# Maximum gap near the Fermi level and maximum atomic spin moment results for point defects in crystals that contain oxygen

Calculations with vdW-DF-C09 in SIESTA were carried out for 7 point defects in crystals that contain oxygen. The table lists the resulting maximum gap near the Fermi level and maximum atomic spin moment. All calculations used structures previously relaxed at the PBEsol level.

| crystal | crystal structure | defect | max. gap near the Fermi level (eV) | max. spin moment of an atom (μB) |
|---|---|---|---|---|
| Al3GaO6 | R3 | W-doped, cell of 40 atoms | 3.6 | 2.19 |
| Na2WO4 | spinel | Na-on-W antisite, cell of 56 atoms | 4.1 | 1.16 |
| SiO2 | C222_1 | Si vacancy, cell of 35 atoms | 2.3 | 0.79 |
| ZrHfGe2O8 | I-4 | Ge vacancy (site 1 of 2), cell of 23 atoms | 3.3 | 0.71 |
| CaZnO2 | P3m1 | Cu-doped, cell of 48 atoms | 1.0 | 0.54 |
| YAgO2 | P6_3/mmc | N-doped, cell of 32 atoms | 2.2 | 0.52 |
| Na2SeO3 | P321 | Na vacancy (site 1 of 3), cell of 35 atoms | 4.2 | 0.05 |

The maximum atomic spin moment ranged from 0.05 μB for the Na vacancy in Na2SeO3 to 2.19 μB for W-doped Al3GaO6. Sorting the entries by maximum gap near the Fermi level did not bring any order into the maximum atomic spin moment.